## Formation energy and density for a set of crystals that contain indium

We calculated the formation energy and density for 10 crystals that contain indium and collected the results in the table below. The method was MACE-MPA-0, and the program was MACE.

```
crystal	structure	formation energy (eV/atom)	density (g/cm³)
Ga3In2Sb5	R3m	-0.13	5.38
Sc3AlIn3N7	Cm	-0.83	6.11
In3SbAs2	Cmc2_1	-0.20	5.38
GaInSe3	R3c	-0.42	5.69
Sr2NdIn	Heusler	0.02	4.93
Mg2In2HgSi	Pm	0.02	6.11
Al2InBN4	P3m1	-0.61	4.58
AlIn3P2N2	P3m1	-0.15	4.97
Al3In2AsP4	R3m	-0.43	3.61
In2CdSe4	Aem2	-0.58	5.10
```

Sorting the crystals by density did not put the formation energy in any clear order.